**Densities of states near the Fermi level across crystals that contain germanium**

The table below lists the densities of states near the Fermi level of 11 crystals that contain germanium, calculated with WC in GPAW. All calculations start from structures previously relaxed with PBE. The mean atomic mass depends only on the formula, so it is not a result of the calculations.

```
crystal,mean atomic mass (u),DOS within 0.2 eV of the Fermi level (states/eV per atom)
BaNi2GePb (I4mm),106.91,0.683
BaNi2SiGe (I4mm),71.09,0.587
Pt2Ir2SiGe (P3m1),145.89,0.507
TiCr2Ge6 (C222),65.29,0.458
TiGe2 (Fddd),64.38,0.374
SiGe (I-4m2),50.36,0.372
Cu2GeP2Cl2 (Fmm2),47.51,0.368
ZnGeTe2 (R-3m),98.30,0.311
CoPt3Si3Ge (Pm),100.13,0.304
NiPtSiGe (P4mm),88.62,0.284
GePb3C2 (P3m1),119.71,0.242
```

We see no consistent pattern linking mean atomic mass to density of states near the Fermi level among these crystals. Mean density of states near the Fermi level: 0.518 states/eV per atom for the 3 crystals that contain nickel, 0.367 states/eV per atom for all others. BaNi2GePb has the highest density of states near the Fermi level in the set, at 0.683 states/eV per atom, while the lowest density of states near the Fermi level belongs to GePb3C2, at 0.242 states/eV per atom.